Calculations with PBEsol in Quantum ESPRESSO 7.5 were carried out for 10 molybdenum-doped crystals, and the resulting distance to the site's neighbours, gap between filled and empty levels and change in volume per atom are collected in the table.

| crystal | crystal structure | defect | mean distance to neighbours (Å) | gap between filled and empty levels (eV) | change in volume (%) |
|---|---|---|---|---|---|
| SrWO4 | I4_1/a | Mo-doped, cell of 24 atoms | 1.78 | 3.946 | -0.06 |
| CaWO4 | I4_1/a | Mo-doped, cell of 24 atoms | 1.78 | 3.628 | -0.07 |
| V2AlAuO7 | C2 | Mo-doped, cell of 33 atoms | 1.81 | 0.000 | 1.12 |
| WO3 | P4/nmm | Mo-doped, −1% biaxial strain in the (001) plane, cell of 32 atoms | 1.85 | 0.468 | 0.15 |
| Li2ZrWO6 | R3 | Mo-doped, cell of 40 atoms | 1.92 | 2.824 | -0.10 |
| NaLiTa2O6 | R3 | Mo-doped, cell of 40 atoms | 1.94 | 0.000 | -0.38 |
| K2TaNbO6 | P4/mmm | Mo-doped, cell of 40 atoms | 1.95 | 0.000 | -0.73 |
| Li2TaNbO6 | R3 | Mo-doped, cell of 40 atoms | 1.95 | 0.000 | -0.40 |
| TaAlO4 | P2/c | Mo-doped, cell of 24 atoms | 1.97 | 0.114 | -0.34 |
| InAs | zinc blende | Mo-doped, cell of 32 atoms | 2.43 | 0.000 | -1.17 |

In terms of change in volume per atom, Mo-doped V2AlAuO7 comes out on top with 1.12 %, and Mo-doped InAs at the bottom with -1.17 %. Where a crystal has a larger change in volume per atom than another, its distance to the site's neighbours is in most cases smaller. An exception is found for Mo-doped WO3 and Mo-doped CaWO4: Mo-doped WO3 has the larger change in volume per atom of the two (0.15 % against -0.07 %), yet its distance to the site's neighbours is larger (1.85 Å against 1.78 Å).